### Computed densities of crystals that contain scandium

The table below lists the densities of 13 crystals that contain scandium, calculated with PBEsol in ABINIT 10.8.3. The column of mean atomic masses is derived from the formulas and is independent of the calculations.

```
crystal,mean atomic mass (u),density (g/cm³)
ScGaN2 (P3m1),36,4.643
Sc2GaInO6 (R3),37,5.432
Sc3GaO6 (R3),30,4.525
Sc3AlN4 (I4/mmm),27,4.275
Sc3InB (Pm-3m),52,4.338
ScN (P6_3/mmc),29,3.727
LaScO3 (P3m1),46,5.699
Sc3BN4 (R-3m),25,4.325
YScGaAu (P-43m),100,8.105
Sc2CO (P-6m2),29,3.574
Sc3InO (Pm-3m),53,5.206
Sc2AlInN4 (C2/m),36,5.518
ScAlInN3 (C2/m),38,5.933
```

At 8.105 g/cm³, the density of YScGaAu is the highest listed, whereas that of Sc2CO, at 3.574 g/cm³, is the lowest. There is a broad tendency for the density to follow the mean atomic mass, so that a higher mean atomic mass mostly comes with a higher density. Not every pair follows it, however. For Sc3InB the mean atomic mass is 52 u and for Sc2AlInN4 it is 36 u, so Sc3InB has the higher mean atomic mass, but its density of 4.338 g/cm³ is lower than the 5.518 g/cm³ found for Sc2AlInN4. Although the atoms of Sc3InB are heavier, it is the less dense of the two because they take up more room, with a volume per atom of 19.943 Å³ against 10.823 Å³ for Sc2AlInN4. Sc3InO and ScAlInN3 likewise run against the tendency, since Sc3InO combines the higher mean atomic mass of the two, 53 u versus 38 u, with a density of 5.206 g/cm³ that is lower than the 5.933 g/cm³ found for ScAlInN3. Since density is mean atomic mass over volume per atom, the larger volume per atom of Sc3InO, 16.948 Å³ compared with 10.671 Å³ in ScAlInN3, outweighs its heavier atoms and makes it the less dense crystal.